**Calculated maximum atomic spin moment and density of states near the Fermi level for point defects in crystals that contain iron**

For 15 point defects in crystals that contain iron, the maximum atomic spin moment and density of states near the Fermi level were calculated with HSE06 in the unnamed plane-wave code and collected in the table below. The geometries used here came from an earlier relaxation with r2SCAN.

| crystal | crystal structure | defect | max. spin moment of an atom (μB) | DOS within 0.4 eV of the Fermi level (states/eV per atom) |
|---|---|---|---|---|
| Fe5SiB2 | I4/mcm | Co-doped, cell of 32 atoms | 2.9 | 0.3 |
| FePt3 | P4/mmm | Ag-doped, cell of 32 atoms | 3.9 | 0.4 |
| Ba3FeBi2O9 | P-3m1 | O vacancy (next to 2 Bi), cell of 29 atoms | 3.9 | 0.1 |
| BaFeO3 | P6_3/mmc | Co-doped, cell of 30 atoms | 4.0 | 0.0 |
| AlFeCo2 | Heusler | Ga-doped, cell of 32 atoms | 3.2 | 0.4 |
| Sr2Fe2Se2OF2 | I4/mmm | Fe interstitial, cell of 37 atoms | 3.5 | 0.0 |
| Fe2B | I4/mcm | C-doped, cell of 24 atoms | 2.9 | 0.3 |
| FeNi3 | Cu3Au type | Pd-doped, cell of 32 atoms | 3.5 | 0.3 |
| FeCo2Si | Heusler | Sb-doped, cell of 32 atoms | 3.3 | 0.1 |
| Fe | fcc | Ge-doped, cell of 27 atoms | 3.2 | 0.5 |
| FeIr4 | I4/m | Cu-doped, cell of 30 atoms | 3.6 | 0.5 |
| FeGe2 | I4/mcm | As-doped, cell of 24 atoms | 2.6 | 0.2 |
| GaFe3 | P6_3/mmc | Ni-doped, cell of 24 atoms | 3.0 | 0.4 |
| ZrFe4P2 | P4_2/mnm | Fe-on-Zr antisite, cell of 28 atoms | 3.3 | 0.3 |
| Fe6Ge2B | P-62m | Sb-doped, cell of 27 atoms | 2.9 | 0.3 |

The density of states near the Fermi level and the maximum atomic spin moment showed no evident connection among these crystals.